# Films that contain oxygen with their calculated electron affinity, mean nearest-neighbour distance, band gap and ionisation energy

The electron affinity, mean nearest-neighbour distance, band gap and ionisation energy of 19 films that contain oxygen are collected here. Each value is the result of a calculation with PBEsol in GPAW 26.7.0.

| crystal | crystal structure | film | electron affinity (eV) | mean nearest-neighbour distance (Å) | band gap (eV) | ionisation energy (eV) |
|---|---|---|---|---|---|---|
| Ti2SiO3(11-20) | – | 8 Å, Si at the surface | 3.8 | 1.99 | 0.338 | 4.2 |
| TaNO(010) | P2_1/c | 5.0 Å | 2.6 | 1.93 | 0.662 | 3.3 |
| Cs2O(11-20) | R-3m | 8.2 Å | 1.3 | 2.63 | 0.838 | 2.1 |
| Pb2O3(010) | Cmcm | 22.2 Å | 4.2 | 2.23 | 1.075 | 5.3 |
| TaAlSeO3(001) | – | 10 Å, Se at the surface | 4.9 | 1.98 | 1.157 | 6.0 |
| ZnO(110) | zinc blende | 6.5 Å | 4.7 | 1.90 | 1.337 | 6.0 |
| MgCdSnO4(010) | – | 10 Å, Mg at the surface | 5.2 | 2.05 | 1.355 | 6.6 |
| TaVO5(010) | P2_1/m | 7.4 Å | 5.0 | 1.77 | 1.681 | 6.7 |
| SnO2(100) | rutile | 7.1 Å | 6.3 | 2.02 | 1.682 | 8.0 |
| HfSnO4(010) | Cmmm | 13.7 Å | 5.6 | 2.02 | 1.782 | 7.4 |
| GeSnO4(010) | P2_1/c | 7.0 Å | 6.3 | 1.90 | 1.846 | 8.1 |
| TiSiN2O(010) | Cc | 5.8 Å | 3.3 | 1.69 | 1.964 | 5.3 |
| Ba2LaNbO6(010) | C2/m | 9.1 Å | 2.9 | 2.15 | 2.107 | 5.0 |
| NbVBi2O8(100) | I-4m2 | 11.1 Å | 4.8 | 1.86 | 2.460 | 7.2 |
| HfGeO4(001) | P2/c | 7.4 Å | 3.2 | 1.92 | 2.613 | 5.8 |
| Sr2TiSnO6(100) | I4/m | 11.2 Å | 3.6 | 2.05 | 2.771 | 6.3 |
| ZrO2(100) | Pca2_1 | 10.5 Å | 3.8 | 2.02 | 3.509 | 7.3 |
| ZrHfO4(001) | P2_1/c | 10.7 Å | 3.0 | 2.01 | 3.561 | 6.6 |
| YTaO4(010) | P2/c | 5.4 Å | 3.0 | 1.94 | 4.653 | 7.7 |

The mean nearest-neighbour distance does not follow the ionisation energy in any consistent way here. The mean nearest-neighbour distance ranges from 1.69 Å for TiSiN2O(010) to 2.63 Å for Cs2O(11-20).